The table lists the density of states near the Fermi level, work function and mean nearest-neighbour distance of 8 films with (001) faces, calculated with PBE in VASP 6.6.1.

```
crystal,crystal structure,film,DOS within 0.2 eV of the Fermi level (states/eV per atom),work function (eV),mean nearest-neighbour distance (Å)
HfTaWC3(001),–,"10 Å, W at the surface",0.34,4.687,2.19
Hf3CN2(001),I4/mmm,6.9 Å,0.25,2.281,2.23
CoNiSi2(001),P2_1,4.5 Å,0.56,4.728,2.29
HfNi4Si2Ge(001),–,"12 Å, Hf at the surface",0.54,3.392,2.33
Ni(001),fcc,10.5 Å,1.69,4.912,2.46
IrRu(001),Pmmn,4.7 Å,2.10,4.865,2.59
W3Si4As2(001),–,"12 Å, As at the surface",0.68,4.903,2.63
WMo2(001),Fmmm,13.5 Å,0.78,4.496,2.69
```

Crystals with a higher density of states near the Fermi level tend to have a larger mean nearest-neighbour distance as well. A departure from this pattern appears for Ni(001) and W3Si4As2(001). The density of states near the Fermi level is higher for Ni(001) (1.69 states/eV per atom) than for W3Si4As2(001) (0.68 states/eV per atom), yet the mean nearest-neighbour distance is smaller for Ni(001) (2.46 Å) than for W3Si4As2(001) (2.63 Å). The 3 crystals that contain hafnium have a mean density of states near the Fermi level of 0.38 states/eV per atom, compared with 1.16 states/eV per atom for the others. Of all crystals listed, IrRu(001) has the highest density of states near the Fermi level (2.10 states/eV per atom), while Hf3CN2(001) has the lowest density of states near the Fermi level (0.25 states/eV per atom).